The refractive index, formation energy, effective electron mass and minimum optical phonon frequency of 10 crystals that contain gallium follow. They were calculated with the unnamed code, using r2SCAN.

| crystal | long-wavelength refractive index | formation energy (eV/atom) | electron mass (mₑ) | min. optical phonon at Γ (cm⁻¹) |
|---|---|---|---|---|
| AlGa2As2P (P3m1) | 3.1 | −0.542 | 0.095 | 61 |
| Sc4AlGaN6 (C2/m) | 2.9 | −1.683 | 0.380 | 42 |
| AlGa2AsN2 (C222_1) | 2.8 | −0.508 | 0.149 | 123 |
| Al2GaInN4 (Pm) | 2.3 | −0.930 | 0.215 | 121 |
| NbGaCl6 (R-3) | 2.3 | −1.318 | 0.796 | 14 |
| Sc2GaInO6 (R3) | 2.1 | −2.856 | 0.436 | 154 |
| YGaO3 (R-3c) | 2.1 | −2.946 | 0.530 | −101 |
| LuYGa2O6 (Imm2) | 2.1 | −2.925 | 0.428 | −71 |
| ScGaO3 (Cm) | 2.0 | −2.875 | 0.474 | 64 |
| AlGaO3 (R3c) | 1.9 | −2.685 | 0.352 | 196 |

NbGaCl6 has the largest effective electron mass in the table, 0.796 mₑ. AlGa2As2P has the smallest effective electron mass, 0.095 mₑ. There is a negative tendency. Where the formation energy is higher, the effective electron mass is mostly smaller. Compare NbGaCl6 and LuYGa2O6. The formation energy of NbGaCl6 is higher: −1.318 eV/atom against −2.925 eV/atom. But its effective electron mass is larger: 0.796 mₑ against 0.428 mₑ. Of the crystals listed, 5 contain aluminium. Mean effective electron mass: 0.238 mₑ. Mean for the remainder: 0.533 mₑ. Negative values in the table are imaginary frequencies. Where one appears, the structure is not stable as given. Whether each crystal can be made remains open. Some appear only on paper.